# Table of minimum direct gaps for crystals of three elements

For 14 crystals of three elements, PBE calculations in Quantum ESPRESSO yield the minimum direct gaps shown in the table. We relax all structures with PBEsol before these calculations. The calculations do not produce the mean atomic mass. The formula determines it.

```json
[
  {"crystal": "SiCO4 (Cc)", "minimum direct gap (eV)": 7.0, "mean atomic mass (u)": 17.35},
  {"crystal": "GaAlSb2 (R3m)", "minimum direct gap (eV)": 0.3, "mean atomic mass (u)": 85.06},
  {"crystal": "AgNbO3 (Cmcm)", "minimum direct gap (eV)": 0.9, "mean atomic mass (u)": 49.75},
  {"crystal": "LaWN3 (R3c)", "minimum direct gap (eV)": 1.2, "mean atomic mass (u)": 72.95},
  {"crystal": "BNO4 (I-4)", "minimum direct gap (eV)": 6.6, "mean atomic mass (u)": 14.80},
  {"crystal": "LaGaO3 (Imma)", "minimum direct gap (eV)": 3.7, "mean atomic mass (u)": 51.33},
  {"crystal": "TiMnO3 (R-3)", "minimum direct gap (eV)": 1.3, "mean atomic mass (u)": 30.16},
  {"crystal": "RhAgO2 (R-3m)", "minimum direct gap (eV)": 0.8, "mean atomic mass (u)": 60.69},
  {"crystal": "LaH2F (P6/mmm)", "minimum direct gap (eV)": 2.5, "mean atomic mass (u)": 39.98},
  {"crystal": "ScIn3N4 (Cm)", "minimum direct gap (eV)": 0.8, "mean atomic mass (u)": 55.68},
  {"crystal": "In3AsP2 (Cc)", "minimum direct gap (eV)": 0.3, "mean atomic mass (u)": 80.22},
  {"crystal": "W3MoO12 (Amm2)", "minimum direct gap (eV)": 0.4, "mean atomic mass (u)": 52.47},
  {"crystal": "AgHF2 (R-3m)", "minimum direct gap (eV)": 1.6, "mean atomic mass (u)": 36.72},
  {"crystal": "Ga2AsP (R3m)", "minimum direct gap (eV)": 1.0, "mean atomic mass (u)": 61.34}
]
```

A higher mean atomic mass usually goes with a smaller minimum direct gap in this set. LaWN3 and W3MoO12 go the other way. LaWN3 has the higher mean atomic mass, 72.95 u against 52.47 u, and still its minimum direct gap is larger, 1.2 eV against 0.4 eV.